We calculated the elastic constant C44, elastic constant C13 and elastic constant C33 of 20 crystals that contain copper with PET-MAD-S 1.6 as implemented in UPET 0.3.1, and the table that follows reports the values obtained.

| crystal | structure | C44 (GPa) | C13 (GPa) | C33 (GPa) |
|---|---|---|---|---|
| Cu2BrCl | P3m1 | 8.63 | 44 | 88.9 |
| Cu3Ag3Au2 | P4mm | 49.66 | 93 | 130.1 |
| InCuAuSn | P3m1 | 33.06 | 59 | 142.5 |
| GaCuS2 | I-42d | 47.09 | 66 | 104.8 |
| ZrCuN2 | P3m1 | 36.68 | 125 | 370.6 |
| Cs2CuBiI6 | P4/mmm | 8.66 | 13 | 31.8 |
| CaCu2 | I4/mmm | 26.32 | 35 | 106.1 |
| Cu4BrCl3 | P3m1 | 8.30 | 47 | 89.0 |
| AlCu2Ag | R-3m | 31.22 | 62 | 236.9 |
| CuAuPdSn2 | P3m1 | 15.20 | 64 | 173.8 |
| TiCu | R-3m | 43.39 | 99 | 261.2 |
| MgCu2SeS2 | I-4m2 | 21.71 | 65 | 88.5 |
| ScCu2 | I4/mmm | 50.39 | 78 | 172.3 |
| Ti2AlCu | I4/mmm | 100.84 | 110 | 176.2 |
| CuAuSn2 | R-3 | 28.42 | 56 | 149.6 |
| CuAgSn | R-3m | 10.89 | 51 | 120.2 |
| MgCu4S5 | I-4 | 23.72 | 77 | 98.2 |
| LiCuH2 | P4/mmm | 66.35 | 55 | 122.4 |
| Cu3AsS3 | R3c | 18.85 | 33 | 53.7 |
| Ti2AlCu | P3m1 | 43.49 | 73 | 206.5 |

At the upper end of the elastic constant C33 values stands ZrCuN2 with 370.6 GPa, and at the lower end stands Cs2CuBiI6 with 31.8 GPa. As a rule, though not without exceptions, the crystals with a higher elastic constant C33 are also those with a higher elastic constant C13.

Not all crystals follow the trend, as AlCu2Ag and Cu3Ag3Au2 show. The elastic constant C33 is higher for AlCu2Ag (236.9 GPa versus 130.1 GPa), but the elastic constant C13 of AlCu2Ag, 62 GPa, is lower than that of Cu3Ag3Au2, 93 GPa. Splitting the table into the 3 crystals that contain titanium and the rest, we obtain mean elastic constant C33 values of 214.6 GPa and 134.1 GPa, respectively.